A computational survey of effective hole mass and electron affinity in sheets that contain hafnium

This table collects rev-vdW-DF2 results for the effective hole mass and electron affinity of 7 sheets that contain hafnium. I performed the calculations with CP2K. The geometries come from an earlier relaxation with PBE+D3(BJ), not from the method used for the properties.

```
crystal              form  hole mass (mₑ)  electron affinity (eV)
ZrHfN2Cl2        2 layers           2.054                     4.8
HfSe2            2 layers           0.181                     5.2
Hf3Se2S4         2 layers           0.222                     5.3
ZrHf2Se4S2   single layer           0.184                     5.3
Zr3HfSe8         2 layers           0.176                     5.4
ZrHf2Ti2S10  single layer           0.210                     5.8
Hf2TiS6          2 layers           0.233                     5.8
```

The effective hole mass ranges from 0.176 mₑ for Zr3HfSe8 to 2.054 mₑ for ZrHfN2Cl2. Within this table, the electron affinity and the effective hole mass appear to be unrelated. The 4 crystals that contain selenium have a mean effective hole mass of 0.191 mₑ, against 0.832 mₑ for the rest.